## Band gap and electron affinity across films with (001) faces, computed values

Each of the 15 films with (001) faces in the table was calculated with PBEsol in VASP 6.6.1, and the columns give the band gap and electron affinity that came out.

```
crystal          crystal structure                    film  band gap (eV)  electron affinity (eV)
TaSeN(001)                  P2_1/c                  11.2 Å           0.17                    5.44
Ag2SeO4(001)                  Fddd                  12.5 Å           0.52                    5.78
Sn(001)                    diamond         9.8 Å, H-capped           0.60                    4.18
Zr2N2O(001)                   Pnma                  16.8 Å           0.80                    4.09
PbS(001)                 rock salt                   9.0 Å           0.86                    3.56
PbTe(001)                rock salt                  19.3 Å           0.92                    3.72
TiMoN2O2(001)                 C2/m                  12.6 Å           1.33                    5.10
ZnP2(001)                 P4_32_12                  13.8 Å           1.42                    3.61
ZrSO(001)                    P2_13                   8.5 Å           1.98                    2.90
Zr3Hf3S4O8(001)                  –   8 Å, S at the surface           2.01                    4.89
MgS(001)                 rock salt                  12.9 Å           2.70                    2.80
Cs3HF2(001)                   Immm                   6.4 Å           2.80                    0.78
Sc2SnO5(001)                     –  10 Å, O at the surface           3.33                    2.07
Na5Br2Cl3(001)                C2/m                  12.8 Å           4.48                    2.09
RbLiF2(001)                   C2/c                  11.6 Å           5.25                    0.81
```

Most crystals with a larger electron affinity show a smaller band gap, but this holds as a tendency rather than a rule. Compare Zr3Hf3S4O8(001) with PbS(001). Although Zr3Hf3S4O8(001) has a larger electron affinity (4.89 eV versus 3.56 eV), its band gap is larger (2.01 eV versus 0.86 eV). TiMoN2O2(001) and Zr2N2O(001) do not follow the tendency either. With 5.10 eV for TiMoN2O2(001) and 4.09 eV for Zr2N2O(001), the electron affinity is larger for TiMoN2O2(001), while the band gap is larger for TiMoN2O2(001), at 1.33 eV against 0.80 eV.